# Calculated density and volume per atom for crystals that contain molybdenum

Calculations with HSE12s in the unnamed plane-wave code gave the density and volume per atom listed here. The table holds 19 crystals that contain molybdenum. Note on the mass column: it is taken from the formula, not from the calculations.

```
crystal              density (g/cm³)  volume per atom (Å³)  mean atomic mass (u)
VMo3N4 (P-3m1)                 8.749                   9.4                  49.4
TiMo3N4 (P-3m1)                8.476                   9.6                  49.0
WMo3N4 (P-3m1)                11.268                   9.7                  66.0
TaMo3N4 (P-3m1)               11.015                   9.9                  65.6
VNi4Mo (Pmmn)                  9.332                  11.3                  63.6
VNi4Mo (Pmmm)                  9.318                  11.3                  63.6
Ni2Mo (Immm)                  10.050                  11.8                  71.1
Mo2C (P-31m)                   9.332                  12.1                  68.0
TiMoSi4 (F222)                 5.264                  13.5                  42.7
NbMo2Si6 (C222)                6.202                  13.5                  50.4
CoMo (CsCl type)               9.467                  13.6                  77.4
RuMoGe (P-6m2)                10.556                  14.1                  89.9
MoP2 (Cmc2_1)                  6.104                  14.3                  52.6
TaWMo4 (Cmmm)                 13.130                  15.8                 124.8
TiTaMo4 (Cmmm)                10.741                  15.8                 102.1
Nb2CrMo3 (R-3m)                9.084                  16.0                  87.6
NbMo2 (cubic Laves)            9.393                  16.8                  94.9
InMo3 (P4/mmm)                 9.938                  16.8                 100.7
NbMoAs4 (P2/m)                 7.909                  17.1                  81.4
```

The highest density in the table belongs to TaWMo4. The lowest belongs to TiMoSi4. Sort the crystals by density. The mean atomic mass then mostly rises along the list. So a higher density tends to go with a higher mean atomic mass. WMo3N4 and NbMo2 are one exception. The density of WMo3N4 is higher (11.268 g/cm³ against 9.393 g/cm³). But its mean atomic mass is lower (66.0 u against 94.9 u). NbMo2 is less dense than WMo3N4, although its atoms are heavier. The reason is volume. Each atom of NbMo2 takes up 16.8 Å³, against 9.7 Å³ in WMo3N4. Density is mean atomic mass over volume per atom, so this explains the difference fully. The same happens with TaMo3N4 and Nb2CrMo3. Here TaMo3N4 has a higher density of 11.015 g/cm³, while Nb2CrMo3 has 9.084 g/cm³. Still, the mean atomic mass of TaMo3N4 is lower: 65.6 u, compared with 87.6 u for Nb2CrMo3. Compare Nb2CrMo3 and TaMo3N4. The atoms of Nb2CrMo3 are heavier, but each takes up 16.0 Å³, while in TaMo3N4 each takes up 9.9 Å³. Density equals mean atomic mass over volume per atom. So the larger volume makes Nb2CrMo3 the less dense crystal. 3 crystals here contain tantalum. Their mean density is 11.629 g/cm³. For the others, it is 8.778 g/cm³.